### Calculated mean nearest-neighbour distance and formation energy of crystals that contain gallium

The following table gives the calculated mean nearest-neighbour distance and formation energy for each of 9 crystals that contain gallium. All values were obtained with PBE in GPAW.

| crystal | mean nearest-neighbour distance (Å) | formation energy (eV/atom) |
|---|---|---|
| Zr3Ta3Ga4 (Amm2) | 2.6526 | -0.35 |
| LuGaO3 (P6_3/mmc) | 2.1258 | -2.27 |
| AlGaSe3 (R-3) | 2.5544 | -0.60 |
| GaTlTe2 (R-3m) | 3.0132 | -0.22 |
| Ga2TeS (Ima2) | 2.6146 | -0.35 |
| AlGaCu2O4 (P-3m1) | 1.9095 | -1.65 |
| ScGaAs2 (R3m) | 2.5429 | -0.55 |
| Ga4SbAs3 (Amm2) | 2.5207 | -0.28 |
| Ga4GeS8 (C2/m) | 2.3294 | -0.46 |

Among these crystals, GaTlTe2 has the largest mean nearest-neighbour distance and AlGaCu2O4 the smallest. On the whole, crystals with a larger mean nearest-neighbour distance also have a higher formation energy. One exception is AlGaSe3. Its mean nearest-neighbour distance of 2.5544 Å exceeds the 2.5207 Å of Ga4SbAs3, while its formation energy, at -0.60 eV/atom, is lower than that of Ga4SbAs3, at -0.28 eV/atom.